# Calculated band gap, maximum zone-centre phonon frequency without LO shift and minimum optical phonon frequency of crystals that contain scandium

The table below lists the band gap, maximum zone-centre phonon frequency without LO shift and minimum optical phonon frequency of 8 crystals that contain scandium, all calculated with r2SCAN in VASP.

| crystal | band gap (eV) | max. phonon at Γ, no LO shift (cm⁻¹) | min. optical phonon at Γ (cm⁻¹) |
|---|---|---|---|
| YSc5N6 (P4/mmm) | 0.319 | 669.6 | 121.1 |
| YScN2 (P-3m1) | 0.386 | 616.6 | 91.0 |
| YSc4N5 (I4/m) | 0.427 | 576.3 | 202.1 |
| ScCuSeO (Pmm2) | 0.328 | 437.0 | 69.2 |
| ScCuTeO (Pmm2) | 0.000 | 414.1 | 71.9 |
| ScNiAs (half-Heusler) | 0.556 | 267.1 | 208.4 |
| ScInTe2 (R-3m) | 0.000 | 236.0 | 48.4 |
| LaSc3 (Fm-3m) | 0.000 | 187.4 | 105.5 |

Among the 3 crystals that contain yttrium, the mean band gap is 0.377 eV. The remaining crystals average 0.177 eV. There is a clear tendency here for a higher minimum optical phonon frequency to come with a larger band gap. Compare LaSc3 with ScCuSeO. LaSc3 has a higher minimum optical phonon frequency, 105.5 cm⁻¹ against 69.2 cm⁻¹, and still its band gap, at 0.000 eV, is smaller than that of ScCuSeO, at 0.328 eV.